## Electron affinity, band gap and ionisation energy for a set of films that contain oxygen

Calculations with HSE06@PBE in GPAW provided the electron affinity, band gap and ionisation energy of 19 films that contain oxygen, which are summarized in the table below. These calculations start from structures that had previously been relaxed with LDA.

| crystal | crystal structure | film | electron affinity (eV) | band gap (eV) | ionisation energy (eV) |
|---|---|---|---|---|---|
| SiO2(101) | P4_12_12 | 8.0 Å | 2.576 | 7.39 | 9.968 |
| Al2O3(0001) | R-3c | 6.5 Å | 1.387 | 6.66 | 8.046 |
| YClO(101) | P4/nmm | 13.2 Å | 1.586 | 5.73 | 7.321 |
| ZrO2(100) | Pca2_1 | 7.8 Å | 3.036 | 5.51 | 8.550 |
| MgO(001) | – | 8 Å, Mg at the surface | 1.283 | 5.19 | 6.477 |
| AlGaO3(100) | C2/m | 11.5 Å | 2.926 | 5.15 | 8.080 |
| CaZrO3(11-20) | P3m1 | 7.1 Å | 0.891 | 4.80 | 5.689 |
| HfO2(001) | rutile | 8.0 Å | 1.611 | 4.78 | 6.386 |
| SiGeN2O(100) | P2_1 | 14.3 Å | 3.018 | 4.71 | 7.728 |
| ZrHfO4(110) | I4_1/a | 5.3 Å | 1.510 | 4.70 | 6.209 |
| LaYO3(010) | P2_1/m | 7.5 Å | 1.084 | 4.27 | 5.352 |
| Ga3InO6(100) | – | 12 Å, In at the surface | 3.897 | 3.87 | 7.766 |
| ZrSO(001) | P2_13 | 5.6 Å | 2.529 | 3.49 | 6.014 |
| SrCd2Sn3O9(0001) | – | 15 Å, Sr at the surface | 1.131 | 3.23 | 4.357 |
| SrO(110) | rock salt | 9.0 Å | 1.255 | 3.01 | 4.263 |
| Ta2O5(010) | Cmmm | 19.3 Å | 3.967 | 2.82 | 6.789 |
| Li2NbBiO6(11-20) | R-3 | 7.7 Å | 5.643 | 2.65 | 8.296 |
| CsKO(110) | half-Heusler | 7.0 Å | 1.205 | 2.19 | 3.399 |
| SiPbO4(100) | Pmn2_1 | 6.0 Å | 7.070 | 1.75 | 8.823 |

The ionisation energy and the electron affinity tend to rise together: a higher ionisation energy usually comes with a larger electron affinity. Against this trend, SiO2(101) has a higher ionisation energy than Ta2O5(010) (9.968 eV versus 6.789 eV), and still the electron affinity of SiO2(101) is smaller: 2.576 eV against 3.967 eV. At the upper end of the ionisation energy column stands SiO2(101) with 9.968 eV. At the lower end stands CsKO(110) with 3.399 eV. Averaged over the 3 crystals that contain silicon, the ionisation energy is 8.840 eV. For the remaining crystals the average is 6.437 eV.